## The lattice parameter a, bulk modulus and lattice parameter b of crystals of space group P2/m that contain selenium

Calculations with MACE-MPA-0+D3(BJ) in MACE 0.3.16 provide the lattice parameter a, bulk modulus and lattice parameter b of 12 crystals of space group P2/m that contain selenium, which are set out in the table below.

```
crystal	a (Å)	bulk modulus (GPa)	b (Å)
NaSbTeSe	7.35	36.15	4.2389
Sb4Te5Se	7.31	35.55	4.2355
BiSbTe2Se	7.36	34.08	4.2310
Sb4Te4SeS	7.23	31.59	4.1719
Bi4TeSe2S3	7.10	36.77	4.1246
Bi2SeS2	7.01	38.46	4.0482
As4Te4SeS	6.82	24.84	3.9342
HfPtSe4	5.98	42.28	3.7315
HfSnSe2S2	5.90	35.97	3.7178
PtSnSe2S2	5.58	54.13	3.7172
TiPtSe2S2	5.60	35.87	3.5245
WMoTeSe3	5.83	57.66	3.3321
```

Looking across the table, the lattice parameter a is mostly larger where the lattice parameter b is larger, even if this does not hold for every pair of crystals. The comparison between PtSnSe2S2 and WMoTeSe3 does not fit this picture. The lattice parameter b of PtSnSe2S2 is 3.7172 Å, larger than the 3.3321 Å of WMoTeSe3, but the lattice parameter a of PtSnSe2S2 is smaller, at 5.58 Å compared with 5.83 Å. For the 3 crystals that contain platinum, the lattice parameter a averages 5.72 Å, whereas for the remaining crystals it averages 6.88 Å. Calculations of this kind cannot show whether all of these crystals can actually be made, and some of them exist only on paper.